Calculations with PBEsol, run in VASP 6.6.1, provide the band gap and density of the 15 crystals of space group I4/mmm that contain chlorine in the table below. We take the mean atomic mass from the chemical formula. No calculation is needed for it.

\begin{tabular}{lrrr}
\hline
crystal & mean atomic mass (u) & band gap (eV) & density (g/cm³) \\
\hline
Cs2SnPbBr2Cl4 & 89.33 & 0.848 & 4.111 \\
Rb2CdI2Cl2 & 86.86 & 2.332 & 4.080 \\
Cs2AlInBr4Cl2 & 79.81 & 2.010 & 4.016 \\
Cs2CdCl4 & 74.29 & 3.139 & 3.760 \\
Ag5Cl4F & 70.01 & 0.199 & 5.710 \\
Cs2Sr2BrCl5 & 69.82 & 4.660 & 3.191 \\
Ce2MnN2Cl2 & 62.01 & 0.000 & 6.423 \\
Cs4NaLiSb2Cl12 & 61.52 & 1.030 & 3.423 \\
K2PdCl4 & 46.63 & 0.000 & 2.963 \\
Sr2Cu3Cl2O4 & 45.52 & 0.000 & 4.468 \\
RbK2Cl3 & 45.00 & 4.994 & 2.327 \\
Li3ICl2 & 36.44 & 4.459 & 3.035 \\
Ca3Cu2Cl2O4 & 34.75 & 0.000 & 4.108 \\
Li3BrCl2 & 28.60 & 5.631 & 2.717 \\
K2Na2H3Cl & 20.33 & 2.503 & 1.546 \\
\hline
\end{tabular}

The 3 crystals that contain lithium have a mean band gap of 3.707 eV, the others a mean of 1.724 eV. As a rule, the density is lower where the band gap is larger. Rb2CdI2Cl2 runs against this tendency: its band gap is larger than that of K2PdCl4 (2.332 eV against 0.000 eV), yet its density is higher (4.080 g/cm³ against 2.963 g/cm³). Compared with measurements, band gaps from PBEsol usually come out smaller.